In this example we look at 10 films that contain gallium. For each of them the table gives the band gap, electron affinity and ionisation energy, all calculated with rev-vdW-DF2 using CP2K. The geometry of each crystal was taken from a previous relaxation, which used PBE as its method.

```
crystal	crystal structure	film	band gap (eV)	electron affinity (eV)	ionisation energy (eV)
CaGa2As2(11-20)	R-3m	8.1 Å	0.2	3.7	3.890
Ga5AsP4(010)	Cm	3.9 Å	1.8	3.7	5.550
Al2GaSbAs2(11-20)	P3m1	4.2 Å	1.7	3.8	5.506
GaP(10-10)	wurtzite	13.5 Å	1.3	4.0	5.295
GaSb(110)	zinc blende	4.4 Å	0.9	4.1	4.937
Al2Ga2Sb3As(11-20)	R3m	10.8 Å	0.6	4.2	4.776
GaCuSe2(110)	I-42d	8.0 Å	1.0	4.2	5.189
AgGaS2(110)	I-42d	8.2 Å	1.5	4.6	6.146
Ga4InAs2P3(11-20)	R3m	6.0 Å	0.5	4.8	5.257
Ga2InN3(010)	Imm2	15.0 Å	0.7	5.4	6.058
```

As a rule of thumb for this table, a larger band gap mostly comes with a higher ionisation energy, even if not every pair of crystals follows it. We should not expect the rule to hold for every pair. For GaP(10-10) and Ga2InN3(010), the band gap values are 1.3 eV and 0.7 eV, so GaP(10-10) has the larger one, but the ionisation energy values are 5.295 eV and 6.058 eV, and the ionisation energy of GaP(10-10) is lower. If we sort the table by ionisation energy, AgGaS2(110) comes out on top with 6.146 eV, and CaGa2As2(11-20) sits at the bottom with 3.890 eV.